**Crystals of four elements and their mean nearest-neighbour distance, c-axis phonon-limited resistivity at 300 K and formation energy**

The following table collects calculated values of the mean nearest-neighbour distance, c-axis phonon-limited resistivity at 300 K and formation energy for 12 crystals of four elements. Each value was obtained with PBEsol, as implemented in the unnamed code.

```
crystal	mean nearest-neighbour distance (Å)	c-axis phonon-limited resistivity at 300 K (μΩ cm)	formation energy (eV/atom)
CuAuPdSn2 (P3m1)	2.632	35.7	-0.226
HfTaV2Ge2 (P4mm)	2.590	44.2	-0.557
Ti4InSnC2 (P-6m2)	2.326	37.0	-0.800
ZrHf2CN2 (P3m1)	2.252	14.8	-1.625
Hf2TiC2N (P3m1)	2.218	18.0	-1.287
Ti3VAl2N2 (P3m1)	2.218	64.2	-1.190
ZrHfTiN3 (P3m1)	2.192	16.6	-1.884
HfTiCO (P4/mmm)	2.191	24.2	-1.729
V3Al2MoN2 (P3m1)	2.181	107.3	-0.746
TiMo2CN2 (P-6m2)	2.146	112.1	-0.907
Ga2InAsN2 (P3m1)	2.096	86.4	-0.064
TaNbVN3 (P-6)	2.049	27.1	-1.239
```

In general, the formation energy rises with the c-axis phonon-limited resistivity at 300 K, though not in every case. TiMo2CN2 and CuAuPdSn2 run against this tendency. TiMo2CN2 has the higher c-axis phonon-limited resistivity at 300 K (112.1 μΩ cm against 35.7 μΩ cm), yet its formation energy is lower (-0.907 eV/atom against -0.226 eV/atom). The tendency is broken once more by Ti3VAl2N2 in comparison with Ti4InSnC2. Of the two, Ti3VAl2N2 shows the higher c-axis phonon-limited resistivity at 300 K, 64.2 μΩ cm as opposed to 37.0 μΩ cm. Its formation energy of -1.190 eV/atom is lower than that of Ti4InSnC2, which is -0.800 eV/atom. The mean c-axis phonon-limited resistivity at 300 K is 23.6 μΩ cm for the 5 crystals that contain hafnium. It is 67.1 μΩ cm for all other crystals in the table. The c-axis phonon-limited resistivity at 300 K ranges from 14.8 μΩ cm for ZrHf2CN2 to 112.1 μΩ cm for TiMo2CN2.